# Table of crystals of space group Imm2 with their band gap, density and volume per atom

Here are 11 crystals of space group Imm2 with their band gap, density and volume per atom. The values come from PBEsol calculations run in SIESTA.

```
crystal	band gap (eV)	density (g/cm³)	volume per atom (Å³)
Al2GaAsP2	1.37	3.37	21.4
Na3LiAgBr2Cl3	2.84	3.37	22.2
Mg2CdSnO4	0.51	4.59	15.5
Zn2CdSe2S	1.27	5.10	23.5
Zn4CdSe4S	1.29	5.15	23.3
MgZnCdO3	0.81	5.20	13.3
AlInBSb3	0.00	5.27	27.2
GaInCu2O4	0.40	6.26	12.5
Cd2ReC2	0.00	7.81	18.5
HfTi2CN2	0.00	8.39	10.4
WMoN2	0.00	12.71	10.1
```

Going up in density, the band gap mostly goes down: a higher density tends to come with a smaller band gap. A case that breaks the pattern is Zn4CdSe4S. Its density is higher than that of Mg2CdSnO4 (5.15 g/cm³ vs. 4.59 g/cm³), and still its band gap is larger, 1.29 eV against 0.51 eV for Mg2CdSnO4.